# Minimum direct gap and ionisation energy for a set of single layers

Below, 10 single layers are compared by their minimum direct gap and ionisation energy. Every entry is a calculated result, obtained with MS2 in GPAW. Before these calculations, all structures were relaxed with PBEsol.

| crystal | minimum direct gap (eV) | ionisation energy (eV) |
|---|---|---|
| MgZnCl4 | 5.5 | 8.1 |
| GeBi2Te4 | 1.2 | 5.2 |
| MoS2 | 1.8 | 6.1 |
| Hf3SeS5 | 1.9 | 6.4 |
| GeO | 2.4 | 5.9 |
| SnBi2Te4 | 0.9 | 5.1 |
| MoSe2 | 1.6 | 5.5 |
| MgBr2 | 5.8 | 7.7 |
| MoTe2 | 1.2 | 5.0 |
| PbBi2Te4 | 1.2 | 5.4 |

The table shows a tendency for the minimum direct gap to grow as the ionisation energy grows. MgZnCl4 and MgBr2 run against this tendency. MgZnCl4 has the higher ionisation energy (8.1 eV against 7.7 eV), yet its minimum direct gap is smaller (5.5 eV against 5.8 eV). The ionisation energy ranges from 5.0 eV for MoTe2 to 8.1 eV for MgZnCl4. Among the 4 entries that contain tellurium, the mean ionisation energy is 5.2 eV. Among the other entries, it is 6.6 eV.